## Computed volume per atom and formation energy of selected crystals that contain calcium

The table below lists the volume per atom and formation energy of 16 crystals that contain calcium, calculated with MACE-MPA-0 in MACE. The mean atomic mass is not a result of the calculations. It follows directly from the chemical formula.

| crystal | structure | mean atomic mass (u) | volume per atom (Å³) | formation energy (eV/atom) |
|---|---|---|---|---|
| CsCaBr3 | P6_3/mmc | 83 | 39.97 | -2.13 |
| SrCaSn | Pnma | 82 | 34.64 | -0.68 |
| Ca2TeSe | P4mm | 72 | 29.76 | -1.83 |
| Ca2Ge | P6_3/mmc | 51 | 26.85 | -0.58 |
| Ca2NbBiO6 | Pmm2 | 48 | 17.32 | -2.47 |
| SrCaNi4As4 | C2/m | 66 | 17.24 | -0.66 |
| CaZrPd6Si4 | P6/mmm | 74 | 16.67 | -0.65 |
| SrCaO2 | P4/mmm | 40 | 15.93 | -2.93 |
| Ca2TaBiO6 | Fm-3m | 57 | 15.69 | -2.42 |
| CaZr3Pb2O9 | Amm2 | 58 | 15.10 | -2.82 |
| CaTiN2 | I-42d | 29 | 14.79 | -1.39 |
| CaLiNbPbO6 | F-43m | 44 | 14.12 | -2.06 |
| CaLa2TiO6 | R-3 | 46 | 13.89 | -3.43 |
| CaEuHfTiO6 | F-43m | 51 | 12.96 | -3.35 |
| SrCaTi2O6 | Amm2 | 32 | 12.00 | -3.27 |
| CaMg3CdO5 | Imm2 | 31 | 11.46 | -2.45 |

Crystals with a larger volume per atom tend to have a higher mean atomic mass as well, although the trend is not perfect. SrCaO2 and CaEuHfTiO6 go against this tendency. The volume per atom is larger for SrCaO2 (15.93 Å³) than for CaEuHfTiO6 (12.96 Å³), whereas the mean atomic mass of SrCaO2, 40 u, is lower than that of CaEuHfTiO6, 51 u. For the 9 crystals that contain oxygen, the mean volume per atom comes to 14.27 Å³. For all other crystals it is 25.70 Å³. At the top of the range for volume per atom is CsCaBr3, with 39.97 Å³. At the bottom is CaMg3CdO5, with 11.46 Å³.